For 14 crystals that contain caesium, the table lists electronic permittivity and effective electron mass as calculated at the PBEsol level in the unnamed plane-wave code.

```json
[
  {"crystal": "CsK3Tl4O4", "structure": "P1", "electronic relative permittivity": 5.2, "electron mass (mₑ)": 0.40},
  {"crystal": "CsSnCl3", "structure": "Pnma", "electronic relative permittivity": 3.8, "electron mass (mₑ)": 0.84},
  {"crystal": "Cs2AsPH4O8", "structure": "Pm", "electronic relative permittivity": 2.5, "electron mass (mₑ)": 0.58},
  {"crystal": "Cs3KF4", "structure": "Pm-3m", "electronic relative permittivity": 2.3, "electron mass (mₑ)": 0.44},
  {"crystal": "CsCaF3", "structure": "cubic perovskite", "electronic relative permittivity": 2.4, "electron mass (mₑ)": 0.44},
  {"crystal": "Cs2TiBr3Cl3", "structure": "R3m", "electronic relative permittivity": 3.7, "electron mass (mₑ)": 2.25},
  {"crystal": "Cs3Bi2Br9", "structure": "P-3m1", "electronic relative permittivity": 4.2, "electron mass (mₑ)": 0.36},
  {"crystal": "Cs3RbPb4Br12", "structure": "Pm", "electronic relative permittivity": 4.1, "electron mass (mₑ)": 0.59},
  {"crystal": "CsCdBr3", "structure": "P6_3/mmc", "electronic relative permittivity": 3.6, "electron mass (mₑ)": 0.31},
  {"crystal": "Cs3AlF6", "structure": "Fm-3m", "electronic relative permittivity": 2.3, "electron mass (mₑ)": 0.43},
  {"crystal": "CsBr", "structure": "CsCl type", "electronic relative permittivity": 3.2, "electron mass (mₑ)": 0.29},
  {"crystal": "Cs5RbBr6", "structure": "P-3m1", "electronic relative permittivity": 2.6, "electron mass (mₑ)": 0.37},
  {"crystal": "Cs4Sn4Br5Cl7", "structure": "Pm", "electronic relative permittivity": 4.0, "electron mass (mₑ)": 0.82},
  {"crystal": "CsBaI3", "structure": "cubic perovskite", "electronic relative permittivity": 3.1, "electron mass (mₑ)": 0.37}
]
```

Of all entries, Cs2TiBr3Cl3 shows the largest effective electron mass (2.25 mₑ) and CsBr the smallest (0.29 mₑ). The electronic permittivity and the effective electron mass do not follow each other in any clear way here. Mean effective electron mass: 1.30 mₑ for the 3 crystals that contain chlorine, 0.42 mₑ for the rest.